Using VASP, the formation energy, effective hole mass, band gap and volume per atom were calculated at the r2SCAN+rVV10 level for 7 crystals of space group Amm2 that contain nitrogen, and the values are summarised in the following table.

```
crystal     formation energy (eV/atom)  hole mass (mₑ)  band gap (eV)  volume per atom (Å³)
Al2B4As3N3                     -0.1498            0.57           0.81                  15.2
Ga2BN3                         -0.6304            2.89           2.79                  11.5
GaBAsN                         -0.3511            0.30           1.72                  16.3
GaB5P3N3                       -0.1519            0.23           0.79                  13.2
InB5P3N3                        0.0511            0.19           0.69                  13.5
Al2B4P3N3                      -0.3981            0.62           0.94                  14.0
InBAsN                         -0.1948            0.25           1.23                  19.4
```

Broadly speaking, the formation energy and the effective hole mass move in opposite directions: where the former is higher, the latter is usually smaller. Al2B4As3N3 and InBAsN depart from this pattern: with -0.1498 eV/atom against -0.1948 eV/atom, Al2B4As3N3 has the higher formation energy, yet its effective hole mass of 0.57 mₑ is larger than the 0.25 mₑ found for InBAsN. Ga2BN3 shows the largest effective hole mass (2.89 mₑ) and InB5P3N3 the smallest (0.19 mₑ).